### Table of density and minimum direct gap for crystals of space group R-3

Below are density and minimum direct gap of 6 crystals of space group R-3. We calculated them with SIESTA at the PBE level.

| crystal | density (g/cm³) | minimum direct gap (eV) |
|---|---|---|
| LiPF6 | 2.75 | 7.28 |
| LiSbF6 | 3.27 | 4.06 |
| LiAsF6 | 3.29 | 4.48 |
| CaLa2TiO6 | 5.49 | 3.28 |
| ZnPtF6 | 6.00 | 1.99 |
| Hf3GeO8 | 9.20 | 3.49 |

Crystals with a higher density mostly have a smaller minimum direct gap. Compare LiAsF6 (density 3.29 g/cm³, minimum direct gap 4.48 eV) with LiSbF6 (density 3.27 g/cm³, minimum direct gap 4.06 eV). Here the crystal with the higher density has the larger minimum direct gap.

Averaged over the 3 crystals that contain lithium, the minimum direct gap is 5.27 eV. For the rest it is 2.92 eV. The minimum direct gap ranges from 1.99 eV for ZnPtF6 to 7.28 eV for LiPF6.

Expect PBE volumes to be slightly larger than measured values. That makes the densities slightly too low.